# Numerical results for crystals that contain nickel: density and mean nearest-neighbour distance

Listed below are 9 crystals that contain nickel with their density and mean nearest-neighbour distance, calculated in VASP at the r2SCAN level. Unlike the other columns, the mean atomic mass comes directly from the formula.

| crystal | mean atomic mass (u) | density (g/cm³) | mean nearest-neighbour distance (Å) |
|---|---|---|---|
| Sr3Ni2O5 (Immm) | 46.0 | 5.6 | 2.0996 |
| Ni3P (I-4) | 51.8 | 8.1 | 2.2100 |
| Ni2CuS4 (spinel) | 44.2 | 4.8 | 2.2561 |
| Ca2Ni6P5 (I4/mmm) | 45.2 | 5.6 | 2.3633 |
| V6CoNi (Pm-3) | 52.9 | 7.1 | 2.3774 |
| NiPdGe2 (Pmc2_1) | 77.6 | 8.8 | 2.3962 |
| Ni3PtSi4 (P4/mmm) | 60.4 | 8.5 | 2.4573 |
| NiPtRu2 (Pmmm) | 114.0 | 14.2 | 2.5280 |
| In2Ni (antifluorite) | 96.1 | 8.2 | 2.6715 |

The density ranges from 4.8 g/cm³ for Ni2CuS4 to 14.2 g/cm³ for NiPtRu2. As a tendency, the crystals with the higher mean atomic masses also have the higher densities. The tendency does not hold for V6CoNi compared with Ni3P. Although the mean atomic mass of V6CoNi is higher, at 52.9 u against 51.8 u, its density of 7.1 g/cm³ is lower than the 8.1 g/cm³ of Ni3P. Although the atoms of V6CoNi are heavier than those of Ni3P, V6CoNi is the less dense crystal. The reason is the volume per atom, 12.4 Å³ for V6CoNi and 10.6 Å³ for Ni3P. Density is mean atomic mass divided by this volume.